# Calculated surface energy and mean nearest-neighbour distance of films with (11-20) faces

Using UPET, the surface energy and mean nearest-neighbour distance were calculated at the PET-OMat-S level for 9 films with (11-20) faces, and the values are summarised in the following table.

| crystal | crystal structure | film | surface energy (J/m²) | mean nearest-neighbour distance (Å) |
|---|---|---|---|---|
| WSiC2(11-20) | P6_3mc | 6.2 Å | 1.9 | 1.888 |
| Al4CdPt(11-20) | R-3m | 6.4 Å | 1.0 | 2.574 |
| Ag(11-20) | hcp | 8.8 Å | 0.8 | 2.869 |
| AlBAs2(11-20) | R3m | 5.6 Å | 0.6 | 2.162 |
| AlIn2P2N(11-20) | P3m1 | 3.8 Å | 0.5 | 2.200 |
| In5AsP4(11-20) | R3m | 4.2 Å | 0.4 | 2.532 |
| Ge3C(11-20) | R3m | 3.7 Å | 0.4 | 2.026 |
| Ga4CdAs4S(11-20) | R3m | 4.0 Å | 0.4 | 2.404 |
| MgZnHgTe3(11-20) | P3m1 | 4.5 Å | 0.2 | 2.682 |

The data show no consistent trend linking the mean nearest-neighbour distance to the surface energy. The highest surface energy in the table is that of WSiC2(11-20) (1.9 J/m²), and the lowest is that of MgZnHgTe3(11-20) (0.2 J/m²).